Listed: densities of states near the Fermi level of 9 crystals of space group Pm-3m, computed with PBEsol in FLEUR. A separate r2SCAN relaxation preceded these calculations. The mean atomic mass column is fixed by composition and is not a result of the calculations.

```
crystal	mean atomic mass (u)	DOS within 0.2 eV of the Fermi level (states/eV per atom)
Ba3InO	109	0.965
LuRu3C	98	0.746
NbSe	86	0.586
Sr3InO	79	0.943
CdSn3S4	75	0.160
Ge	73	0.465
Zr3NbC4	52	0.232
Ca3InO	50	0.694
Zr3TiC4	46	0.145
```

Where the mean atomic mass is higher, the density of states near the Fermi level is usually higher as well. Compare CdSn3S4 (mean atomic mass 75 u, density of states near the Fermi level 0.160 states/eV per atom) with Ca3InO (mean atomic mass 50 u, density of states near the Fermi level 0.694 states/eV per atom). CdSn3S4 has the higher mean atomic mass, yet the lower density of states near the Fermi level. A steady rise in density of states near the Fermi level is seen as one element moves down its group: Ca3InO 0.694 states/eV per atom, Sr3InO 0.943 states/eV per atom, Ba3InO 0.965 states/eV per atom. The highest density of states near the Fermi level is found for Ba3InO (0.965 states/eV per atom), the lowest for Zr3TiC4 (0.145 states/eV per atom).